### Crystals of three elements and their shear modulus, bulk modulus and Debye temperature

The table lists the shear modulus, bulk modulus and Debye temperature of 10 crystals of three elements. All values were calculated with PET-OMAD-S in UPET.

| crystal | structure | shear modulus (GPa) | bulk modulus (GPa) | elastic Debye temperature (K) |
|---|---|---|---|---|
| TaMoN | I-4m2 | 141.48 | 275.3 | 473 |
| Nb4W2C3 | C2/m | 68.82 | 227.1 | 358 |
| WSiC2 | Pm | 86.44 | 226.9 | 472 |
| PtAsN | P2_13 | 109.28 | 201.2 | 425 |
| LiBeP | P4/nmm | 45.64 | 58.7 | 665 |
| CuAg3Br4 | Pm-3m | 10.13 | 56.0 | 148 |
| Si3Ge3Pb2 | Cm | 27.92 | 56.0 | 247 |
| LiLaAg2 | P4/mmm | 15.13 | 43.0 | 179 |
| TiSnS4 | Imma | 26.38 | 41.6 | 312 |
| GaInS2 | Pmn2_1 | 22.44 | 31.9 | 256 |

Crystals with a higher Debye temperature mostly have a higher shear modulus as well. This is a tendency, not a strict rule. One exception is LiBeP against PtAsN. LiBeP has the higher Debye temperature (665 K against 425 K). Yet its shear modulus is lower: 45.64 GPa against 109.28 GPa.

For TaMoN and WSiC2, the Debye temperature nearly matches, at 473 K and 472 K. The shear modulus clearly does not, at 141.48 GPa and 86.44 GPa. The Debye temperature is highest for LiBeP (665 K). It is lowest for CuAg3Br4 (148 K).